## Results for crystals that contain nitrogen: heat capacity at 300 K, minimum direct gap, basal-plane phonon-limited electron mobility at 300 K and c-axis lattice thermal conductivity at 300 K

The values of heat capacity at 300 K, minimum direct gap, basal-plane phonon-limited electron mobility at 300 K and c-axis lattice thermal conductivity at 300 K shown here for 7 crystals that contain nitrogen were obtained from calculations with PBEsol, run in Quantum ESPRESSO 7.5. Mobilities combine HSE06 bands (VASP) with GGA electron–phonon couplings (Quantum ESPRESSO).

| crystal | structure | isobaric heat capacity at 300 K (J/(K·mol of atoms)) | minimum direct gap (eV) | basal-plane phonon-limited electron mobility at 300 K (cm²/(V s)) | c-axis lattice thermal conductivity at 300 K (W/(m K)) |
|---|---|---|---|---|---|
| Sc2GaN3 | P-3m1 | 20 | 1.949 | 390.2 | 7.9 |
| Al2GaN3 | P-3m1 | 18 | 3.917 | 485.4 | 16.5 |
| Al2GaN3 | I4/mmm | 18 | 3.481 | 346.1 | 19.1 |
| LiPN2 | I-42d | 15 | 4.488 | 281.1 | 45.4 |
| Al2GaN3 | I-4m2 | 16 | 3.133 | 474.1 | 73.6 |
| Al2GaN3 | P3m1 | 16 | 2.933 | 475.4 | 78.8 |
| GaBPN | P3m1 | 17 | 0.446 | 877.1 | 98.8 |

In heat capacity at 300 K, the table spans from LiPN2, at 15 J/(K·mol of atoms), up to Sc2GaN3, at 20 J/(K·mol of atoms). There is a general tendency for a higher heat capacity at 300 K to go with a lower c-axis lattice thermal conductivity at 300 K. The comparison of GaBPN with LiPN2 runs against the tendency: the heat capacity at 300 K of GaBPN is higher (17 J/(K·mol of atoms) against 15 J/(K·mol of atoms)), whereas its c-axis lattice thermal conductivity at 300 K is higher (98.8 W/(m K) against 45.4 W/(m K)).